# Computed distance to the site's neighbours and change in volume per atom for point defects in crystals that contain copper

In this section I turn to 15 point defects in crystals that contain copper. Their distance to the site's neighbours and change in volume per atom, as listed below, come from calculations with MACE-MPA-0 that I carried out in MACE.

| crystal | crystal structure | defect | mean distance to neighbours (Å) | change in volume (%) |
|---|---|---|---|---|
| CuAsS | Pnma | Mn-doped, cell of 24 atoms | 2.42 | 1.06 |
| CuBr | zinc blende | S-doped, cell of 32 atoms | 2.19 | -1.37 |
| CdCu2SiS4 | Pmn2_1 | Zn-doped, cell of 32 atoms | 2.41 | -1.58 |
| ZnCuO2 | P3m1 | 11.1% Ga | 1.88 | 0.32 |
| Al8CdCu3 | Cmmm | Au-doped, cell of 24 atoms | 2.63 | 2.08 |
| Cu4SnP10 | R3m | O-doped, cell of 30 atoms | 2.34 | -1.25 |
| Al3Cu | C2/m | 5.56% Ga | 2.82 | 0.42 |
| Ca2CuO3 | Immm | In-doped, cell of 30 atoms | 2.07 | 3.19 |
| Al4Cu | I4/mmm | Fe-doped, cell of 25 atoms | 2.63 | -1.45 |
| SrCuP | P6_3/mmc | Te-doped, cell of 24 atoms | 2.63 | 3.51 |
| SrCuSb | P6_3/mmc | 25% Lu | 3.09 | -5.47 |
| CoCuSn2 | P-3m1 | 16.7% Zn | 2.71 | 2.56 |
| CsCuO | Cmcm | 8.33% F | 1.98 | 0.37 |
| AlCu6Ir | P4/mmm | Ni-doped, cell of 32 atoms | 2.58 | -0.82 |
| AlCu3Pt4 | I4/mmm | Co-doped, cell of 32 atoms | 2.67 | -0.77 |

The distance to the site's neighbours gives little indication of the change in volume per atom here. The two do not appear to be related in any clear way. Te-doped SrCuP and Co-doped AlCu3Pt4 have nearly the same distance to the site's neighbours, 2.63 Å and 2.67 Å, but clearly different changes in volume per atom: 3.51 % and -0.77 %. If I take only the 3 crystals that contain oxygen, the mean distance to the site's neighbours comes to 1.98 Å. The remaining crystals give a mean of 2.59 Å. The largest distance to the site's neighbours in the table belongs to SrCuSb with 25% Lu and the smallest to ZnCuO2 with 11.1% Ga.